Computed volume per atom and density for crystals that contain ruthenium

We calculated the volume per atom and density of 8 crystals that contain ruthenium with PET-OMat-S in UPET. The results are collected in the table. The column with the mean atomic mass follows from the formula alone.

```
crystal,volume per atom (Å³),mean atomic mass (u),density (g/cm³)
Cr2FeRuN (P4/mmm),10.772,55,8.476
Co6RhRu (Pmm2),11.790,70,9.816
RuBiO3 (R3m),13.418,72,8.862
PdRuGe2 (P2_1),14.999,88,9.763
CoRu3 (Imm2),13.022,91,11.545
RhRu5 (C2/m),13.849,101,12.155
RuOs (WC type),14.043,146,17.223
RuOs (P-6m2),14.075,146,17.184
```

Among these crystals, the volume per atom is largest for PdRuGe2, at 14.999 Å³, and smallest for Cr2FeRuN, at 10.772 Å³. As a tendency, the volume per atom is larger for the crystals with a higher mean atomic mass. RhRu5 does not follow this tendency: its mean atomic mass is higher than that of PdRuGe2 (101 u compared with 88 u), yet its volume per atom is smaller (13.849 Å³ compared with 14.999 Å³).